### Surface energy, work function and mean nearest-neighbour distance of films that contain tin

The table below holds calculated values of surface energy, work function and mean nearest-neighbour distance for 9 films that contain tin. All of them come from LDA runs in VASP.

```
crystal            crystal structure    film  surface energy (J/m²)  work function (eV)  mean nearest-neighbour distance (Å)
YSn3(111)                 Cu3Au type  10.6 Å                   0.59                4.12                               3.1092
ZnSnSb2(110)                   I-42d   8.8 Å                   0.63                4.66                               2.6419
Mg2Sn(10-10)                   P-62m  19.4 Å                   0.64                3.85                               3.0475
MgSn(100)                       Pmmn  10.6 Å                   0.65                3.98                               2.9042
BeSnAs2(11-20)                   R3m   5.9 Å                   0.83                5.43                               2.3184
PtSn4(001)                      Ccce   9.6 Å                   0.88                4.60                               2.6645
Si2Sn(110)                  I4_1/amd   7.0 Å                   1.11                4.46                               2.4752
Pd2GeSn(100)                  Pmn2_1   3.6 Å                   1.23                4.65                               2.4668
ZrHfNi2Sn2(11-20)                R3m   8.5 Å                   2.25                4.36                               2.5093
```

The mean nearest-neighbour distance peaks at 3.1092 Å for YSn3(111) and bottoms out at 2.3184 Å for BeSnAs2(11-20). Crystals with a larger work function mostly have a smaller mean nearest-neighbour distance. ZnSnSb2(110) and Si2Sn(110) go against this tendency: ZnSnSb2(110) has the larger work function (4.66 eV against 4.46 eV), yet its mean nearest-neighbour distance is larger (2.6419 Å against 2.4752 Å).